## Calculated distance to the site's neighbours, maximum gap near the Fermi level and change in volume per atom for point defects in crystals that contain boron

For 15 point defects in crystals that contain boron we calculated the distance to the site's neighbours, maximum gap near the Fermi level and change in volume per atom with LDA in CP2K, and the results are gathered in the table below.

| crystal | crystal structure | defect | mean distance to neighbours (Å) | max. gap near the Fermi level (eV) | change in volume (%) |
|---|---|---|---|---|---|
| GaBAs2 | R3m | Sn-doped, cell of 28 atoms | 2.5010 | 0.246 | 1.72 |
| Ga3B4P7 | I-4m2 | 25% Sn | 2.4824 | 0.209 | 12.51 |
| Al2BAsP2 | I-4m2 | Zn-doped, cell of 30 atoms | 2.4173 | 1.149 | 2.74 |
| Al2GaBP4 | Pmm2 | Ge-doped, cell of 32 atoms | 2.4066 | 0.694 | 3.11 |
| Al3BAs2P2 | P3m1 | Si-doped, cell of 32 atoms | 2.2520 | 0.269 | 2.60 |
| BSb | zinc blende | C-doped, cell of 54 atoms | 2.2477 | 0.367 | -0.36 |
| BAs | zinc blende | 6.25% Te | 2.2139 | 1.151 | 1.98 |
| B6AsP5 | Cm | 10% Si | 1.9982 | 0.953 | 0.61 |
| B5As2P3 | Imm2 | 16.7% S | 1.9908 | 0.888 | -0.12 |
| B6P5N | Cm | 6.67% S | 1.9602 | 1.065 | -0.15 |
| AlBPN | P-6m2 | 12.5% Ti, +1.5% biaxial strain in the (0001) plane | 1.8932 | 0.517 | -3.54 |
| AlBN2 | C222 | 25% Si, +3% biaxial strain in the (110) plane | 1.7773 | 2.609 | 3.86 |
| Al2B3N5 | Cm | 20% C | 1.5502 | 1.222 | 1.58 |
| GaBO3 | R-3c | 16.7% N | 1.4447 | 2.731 | 2.23 |
| Ca3BN3 | P4/mmm | C-doped, cell of 28 atoms | 1.4140 | 1.167 | -0.01 |

The distance to the site's neighbours ranges from 1.4140 Å for C-doped Ca3BN3 up to 2.5010 Å for Sn-doped GaBAs2. The maximum gap near the Fermi level and the distance to the site's neighbours broadly move in opposite directions here, with a larger maximum gap near the Fermi level typically paired with a smaller distance to the site's neighbours. The tendency does not hold for Zn-doped Al2BAsP2 and AlBPN with 12.5% Ti. Although the maximum gap near the Fermi level of Zn-doped Al2BAsP2 is larger (1.149 eV against 0.517 eV), its distance to the site's neighbours is larger than that of AlBPN with 12.5% Ti (2.4173 Å against 1.8932 Å).